## Ionisation energy, band gap and electron affinity across films with (010) faces

Below are 6 films with (010) faces. For each one, the table shows the ionisation energy, band gap and electron affinity that come out of our SCAN calculations in VASP. We take the crystal structures as relaxed beforehand with r2SCAN, and compute everything here on top of them.

| crystal | crystal structure | film | ionisation energy (eV) | band gap (eV) | electron affinity (eV) |
|---|---|---|---|---|---|
| TiO2(010) | Pbcn | 5.6 Å | 7.7 | 3.0 | 4.657 |
| Al2Se3(010) | Cc | 6.7 Å | 6.1 | 2.5 | 3.608 |
| Sn2Pb3S5(010) | C2/m | 11.7 Å | 4.5 | 1.4 | 3.069 |
| Ta2O5(010) | Cmmm | 13.1 Å | 5.9 | 1.3 | 4.591 |
| RbAuI3(010) | C2/m | 11.8 Å | 6.2 | 1.1 | 5.042 |
| In3SbAsP(010) | Cm | 6.5 Å | 5.1 | 0.6 | 4.444 |

If we compare any two crystals, the one with the larger electron affinity most often has the higher ionisation energy as well. Not every pair follows it. Ta2O5(010) has an electron affinity of 4.591 eV and Al2Se3(010) one of 3.608 eV, but the ionisation energy of Ta2O5(010) is 5.9 eV, which is lower than the 6.1 eV of Al2Se3(010). TiO2(010) has the highest ionisation energy in the table, 7.7 eV, and Sn2Pb3S5(010) has the lowest, 4.5 eV. The electron affinity doesn't separate TiO2(010) from Ta2O5(010) (4.657 eV against 4.591 eV), but the ionisation energy does: 7.7 eV against 5.9 eV.